**Density and mean nearest-neighbour distance in crystals that contain aluminium, calculated values**

The table lists the density and mean nearest-neighbour distance of 17 crystals that contain aluminium, calculated with PET-MAD-S 1.6 in UPET 0.3.1. Unlike the other columns, the mean atomic mass follows directly from the formula.

| crystal | structure | density (g/cm³) | mean nearest-neighbour distance (Å) | mean atomic mass (u) |
|---|---|---|---|---|
| AlGa2B3N6 | Cm | 4.65 | 1.648 | 23.57 |
| Sc3AlN4 | I4/mmm | 4.26 | 2.133 | 27.23 |
| ScAl2GaN4 | R-3m | 5.04 | 2.076 | 28.08 |
| Sc2AlGaN4 | Imm2 | 4.94 | 2.077 | 30.33 |
| Al5GaP6 | Cm | 2.64 | 2.368 | 32.54 |
| Sc3AlInN5 | Cm | 5.24 | 2.162 | 34.67 |
| Al2AsN | Cm | 3.76 | 2.080 | 35.72 |
| Al7In | R-3m | 3.66 | 2.821 | 37.96 |
| Al3Ag | Cu3Au type | 4.87 | 2.834 | 47.20 |
| AlGa3In4PN7 | Pm | 6.04 | 2.021 | 51.53 |
| Al4Br7 | R-3m | 3.11 | 2.544 | 60.66 |
| AlIn3P4 | Amm2 | 4.22 | 2.461 | 61.92 |
| TiAl5Ru6 | Cmmm | 8.12 | 2.587 | 65.77 |
| Zn2AlAgSe3S | Cm | 4.87 | 2.371 | 66.82 |
| AlCd | CsCl type | 5.90 | 2.943 | 69.70 |
| AlSb | I-4m2 | 5.32 | 2.838 | 74.37 |
| AlGaW6 | Pm-3 | 16.20 | 2.554 | 149.97 |

At 2.943 Å, the mean nearest-neighbour distance of AlCd is the largest in the table. That of AlGa2B3N6, at 1.648 Å, is the smallest. In most cases, a crystal with a higher mean atomic mass also has a larger mean nearest-neighbour distance. One exception is AlGa3In4PN7. It has a higher mean atomic mass than Al5GaP6, 51.53 u against 32.54 u, but a smaller mean nearest-neighbour distance, 2.021 Å against 2.368 Å.